# Crystals of space group Cmc2_1: effective electron mass, mean nearest-neighbour distance and band gap

Using VASP 6.6.1 with rev-vdW-DF2, we computed the effective electron mass, mean nearest-neighbour distance and band gap of 14 crystals of space group Cmc2_1. The table summarizes the results.

| crystal | electron mass (mₑ) | mean nearest-neighbour distance (Å) | band gap (eV) |
|---|---|---|---|
| In2Te5 | 0.23 | 2.8450 | 0.6 |
| Ge4TeSe3 | 0.21 | 2.6083 | 0.5 |
| HBr | 0.37 | 1.4720 | 4.4 |
| Sn4Te3S | 0.18 | 2.8185 | 0.3 |
| GeSnS2 | 0.31 | 2.4847 | 0.8 |
| SnO | 0.30 | 2.1618 | 1.3 |
| Sn2SbS2I3 | 0.25 | 2.7820 | 0.7 |
| Sn2SbS2Br3 | 0.34 | 2.7052 | 0.8 |
| GeSnO2 | 0.44 | 1.9842 | 1.5 |
| BrF3 | 1.45 | 1.8786 | 2.0 |
| IF3 | 2.94 | 2.0130 | 1.7 |
| MgGeO2 | 0.42 | 1.9432 | 1.8 |
| GeO | 0.38 | 1.9560 | 1.8 |
| Sn2SbS2Cl3 | 0.43 | 2.6440 | 0.8 |

- Across the table, band gap and mean nearest-neighbour distance mostly move in opposite directions, a larger band gap usually meaning a smaller mean nearest-neighbour distance.
- Sn2SbS2I3 runs against this trend: its band gap is larger than that of Ge4TeSe3 (0.7 eV against 0.5 eV), yet its mean nearest-neighbour distance, at 2.7820 Å, is larger than the 2.6083 Å of Ge4TeSe3.
- Of all entries, In2Te5 has the largest mean nearest-neighbour distance, at 2.8450 Å, and HBr the smallest, at 1.4720 Å.